Calculated work function, band gap and surface energy for films that contain zinc

In the following table, 12 films that contain zinc are compared by their work function, band gap and surface energy. These values come from calculations with PBEsol in VASP.

```
crystal          crystal structure    film  work function (eV)  band gap (eV)  surface energy (J/m²)
NaZnSb(100)                 P4/nmm   6.6 Å                 3.5           0.00                  0.452
MgZn2(001)                    C2/c   4.8 Å                 3.9           0.00                  0.638
Ti4ZnAs4Se(001)             I4/mmm   5.1 Å                 4.3           0.00                  0.711
EuZn3(110)                   Fm-3m   7.0 Å                 3.4           0.00                  0.919
ZnGa4Ni(100)                  C2/m  13.3 Å                 4.3           0.00                  0.934
Mn2ZnS3(001)                  Immm   5.3 Å                 4.6           0.00                  1.001
ZnCu(10-10)                   R-3m   5.3 Å                 4.4           0.00                  1.369
Zn3CdS4(010)                  Amm2   9.3 Å                 4.9           0.00                  1.380
Zn2NiCu(110)                  Pmmm   8.3 Å                 4.8           0.00                  1.439
GdZnSi(11-20)                P-6m2   4.1 Å                 3.9           0.00                  1.511
ZnNi(110)                   P4/mmm   3.8 Å                 4.5           0.00                  1.833
MgZnO2(100)                   Cmmm  11.6 Å                 6.0           0.00                  2.959
```

- MgZnO2(100) has the highest surface energy in the table (2.959 J/m²), while the lowest surface energy belongs to NaZnSb(100) (0.452 J/m²).
- When the crystals are compared, those with a higher surface energy usually also show a larger work function, though there may be exceptions.
- An exception is GdZnSi(11-20): its surface energy is higher than that of Mn2ZnS3(001) (1.511 J/m² against 1.001 J/m²), yet its work function is smaller (3.9 eV against 4.6 eV).